Calculated Young's modulus, basal-plane lattice thermal conductivity at 300 K, density and transverse speed of sound of crystals of space group P3m1 that contain sulfur

The following table gathers 6 crystals of space group P3m1 that contain sulfur. For each of them, the Young's modulus, basal-plane lattice thermal conductivity at 300 K, density and transverse speed of sound were obtained by calculation with PET-OMAD-S in UPET.

| crystal | Young's modulus (GPa) | basal-plane lattice thermal conductivity at 300 K (W/(m K)) | density (g/cm³) | transverse speed of sound (km/s) |
|---|---|---|---|---|
| ZnBeS2 | 116.20 | 36 | 3.4 | 3.643 |
| MgZn2S3 | 68.92 | 18 | 3.4 | 2.748 |
| Zn3HgSe2S2 | 66.56 | 3 | 5.8 | 2.064 |
| MgCdSeS | 39.20 | 8 | 4.1 | 1.873 |
| Cd6Te3Se2S | 38.20 | 3 | 5.7 | 1.576 |
| CdHgS2 | 41.11 | 2 | 6.3 | 1.541 |

Of all the crystals in the table, ZnBeS2 has the highest Young's modulus, 116.20 GPa, and Cd6Te3Se2S the lowest, 38.20 GPa. A higher transverse speed of sound mostly goes together with a higher Young's modulus in this table, although some crystals depart from this. Exceptions exist, and MgCdSeS and CdHgS2 provide one. Although MgCdSeS has the higher transverse speed of sound of the two, 1.873 km/s against 1.541 km/s, its Young's modulus of 39.20 GPa is lower than that of CdHgS2, 41.11 GPa. If we separate the 3 crystals that contain cadmium from the rest, the mean Young's modulus is 39.50 GPa in the first group and 83.89 GPa in the second.